Below you will find 7 point defects in crystals that contain aluminium. Their maximum atomic spin moment and density of states near the Fermi level were calculated with PBE, and VASP 6.6.1 was the program used.

| crystal | crystal structure | defect | max. spin moment of an atom (μB) | DOS within 0.4 eV of the Fermi level (states/eV per atom) |
|---|---|---|---|---|
| Al2Co | CdI2 type | Co-on-Al antisite, cell of 27 atoms | 0.9 | 0.7 |
| NbAl10Mo | P312 | Fe-doped, cell of 36 atoms | 2.5 | 0.4 |
| AlCo2Ni | I4/mmm | 11.1% Cd | 1.4 | 1.2 |
| MnAlFe2 | Heusler | Fe-on-Mn antisite, cell of 32 atoms | 2.4 | 0.9 |
| Al3CoAg2 | P3m1 | Ge-doped, cell of 24 atoms | 0.5 | 0.5 |
| TiAlO3 | R-3 | Zr-doped, cell of 40 atoms | 1.0 | 0.2 |
| AlFe2B2 | Cmmm | Fe-on-Al antisite, cell of 25 atoms | 2.6 | 0.5 |

Next, look at maximum atomic spin moment against density of states near the Fermi level. Here the values do not follow any clear pattern. Looking down the column, AlCo2Ni with 11.1% Cd has the highest density of states near the Fermi level in the table (1.2 states/eV per atom), while Zr-doped TiAlO3 has the lowest (0.2 states/eV per atom).